Formation energy and volume per atom in a set of crystals of three elements

The table below gives the formation energy and volume per atom of 15 crystals of three elements, calculated with PBEsol in GPAW. Unlike the other columns, the mean atomic mass is taken from the formula rather than from the calculations.

```
crystal     structure  formation energy (eV/atom)  mean atomic mass (u)  volume per atom (Å³)
RbIn3C5          Amm2                       0.865                  54.4                26.017
Ge3Sn2Pb7        P3m1                       0.275                 158.8                34.691
ZrSi2Ge3        I-4m2                       0.257                  60.9                23.616
SiSn2Pb          Pmm2                       0.218                 118.2                31.951
Ga2InBi3        P-3m1                       0.085                 146.9                26.325
Ni4Au5Sn3        P3m1                      -0.024                 131.3                16.089
Zn2HgTe3   I2_12_12_1                      -0.208                 119.0                26.708
HfTiGe2          Pmmn                      -0.537                  92.9                16.973
Ta3NbC4        I4/mmm                      -0.672                  85.5                10.963
Ta5NbC6          C2/m                      -0.673                  89.1                10.966
NbCoSi          P-62m                      -0.704                  60.0                13.138
Al2CoIr        I4/mmm                      -0.751                  76.3                12.515
NbCrS4           Cmmm                      -0.765                  45.5                18.308
Y4As2O3         P-6m2                      -2.399                  61.5                18.471
HfVO4          P2_1/c                      -2.864                  48.9                11.127
```

There is a general tendency for the volume per atom to be larger where the formation energy is higher, although the pattern is not strict. Ta3NbC4 and Y4As2O3 illustrate an exception: the formation energy of Ta3NbC4 (-0.672 eV/atom) is higher than that of Y4As2O3 (-2.399 eV/atom), but the volume per atom of Ta3NbC4 (10.963 Å³) is smaller than that of Y4As2O3 (18.471 Å³). The comparison of RbIn3C5 with SiSn2Pb gives a further counter-example. The formation energy of RbIn3C5 is higher (0.865 eV/atom versus 0.218 eV/atom), yet its volume per atom is smaller, at 26.017 Å³ as opposed to 31.951 Å³. Of the crystals listed, Ge3Sn2Pb7 has the largest volume per atom, at 34.691 Å³, and Ta3NbC4 the smallest volume per atom, at 10.963 Å³. Splitting the table, the 3 entries that contain tin average 27.577 Å³ in volume per atom, compared with 17.927 Å³ for the others.